The table lists the change in volume per atom and distance to the site's neighbours of 18 point defects in crystals that contain sulfur, calculated with PBE+D3(BJ) in VASP 6.6.1.

| crystal | crystal structure | defect | change in volume (%) | mean distance to neighbours (Å) |
|---|---|---|---|---|
| TaWSe2S2 | P3m1 | Sb-doped, cell of 36 atoms | -0.05 | 2.9435 |
| SnSeS | P3m1 | Cl-doped, cell of 27 atoms | 0.85 | 2.8048 |
| VSn4Se5S5 | Cm | 10% Cl | 1.25 | 2.7102 |
| W3MoSe4S4 | Cm | 12.5% Cl | -0.83 | 2.5145 |
| PtSn2Se5S | Cm | 20% As | -5.88 | 2.6583 |
| W4Se7S | Pm | 14.3% Bi | 3.79 | 2.9279 |
| VSeS | P3m1 | 25% Br | 0.59 | 2.5189 |
| ZrHfSe3S | P3m1 | Te-doped, cell of 24 atoms | 1.44 | 2.8639 |
| WMo2SeS5 | P3m1 | V-doped, cell of 36 atoms | -1.17 | 2.3558 |
| In4Se3S | P3m1 | Ga-doped, cell of 32 atoms | -1.08 | 2.5358 |
| Sn2SeS3 | P3m1 | V-doped, cell of 24 atoms | -2.40 | 2.4736 |
| TaMoTe2S2 | P3m1 | 12.5% Bi | 0.50 | 2.8984 |
| ZrSnSe3S | Cm | Ta-doped, cell of 36 atoms | -1.18 | 2.5599 |
| PtSeS | P2_1/m | 12.5% P | -2.03 | 2.3984 |
| ZrSnS4 | P3m1 | 25% Sb | 4.34 | 3.0594 |
| W2Se3S | P3m1 | 12.5% Bi | 4.79 | 2.7551 |
| Mo4Se3S5 | P3m1 | Sb-doped, cell of 36 atoms | 0.42 | 2.7758 |
| Ga4TeSe2S | P3m1 | Bi-doped, cell of 32 atoms | -0.28 | 2.7273 |

The largest change in volume per atom in the table belongs to W2Se3S with 12.5% Bi, at 4.79 %, and the smallest to PtSn2Se5S with 20% As, at -5.88 %. Where the change in volume per atom is larger, the distance to the site's neighbours is usually larger too. Compare W2Se3S with 12.5% Bi with Sb-doped TaWSe2S2: the change in volume per atom is 4.79 % against -0.05 %, while the distance to the site's neighbours is 2.7551 Å against 2.9435 Å, so W2Se3S with 12.5% Bi has the smaller distance to the site's neighbours despite the larger change in volume per atom.